For 11 crystals of space group Pmm2 that contain scandium I ran r2SCAN calculations in VASP 6.6.1. The table shows the resulting formation energy and band gap.

```
crystal        formation energy (eV/atom)  band gap (eV)
KScTeS                            −1.4915           1.42
ScCuTeS                           −1.1026           0.00
ScHf2Nb                            0.0801           0.00
La6LuSc                            0.0476           0.00
YScAlInN4                         −1.2032           1.71
YSc3Al2N6                         −1.7575           0.90
Sc3Al2InN6                        −1.4653           1.42
Sc2NbPb4BiO12                     −2.1640           1.12
ScTaPb2O6                         −2.6052           2.95
ScGeBiTe2S2                       −0.6425           0.00
Sc3AlIn2N6                        −1.2261           1.47
```

The band gap and the formation energy run against each other fairly well: a larger band gap mostly means a lower formation energy, with some exceptions. I'd point to YScAlInN4 and YSc3Al2N6 as one exception. The band gap is 1.71 eV for YScAlInN4 and 0.90 eV for YSc3Al2N6, while the formation energy is −1.2032 eV/atom for YScAlInN4 and −1.7575 eV/atom for YSc3Al2N6, so the formation energy of YScAlInN4 is higher despite its larger band gap.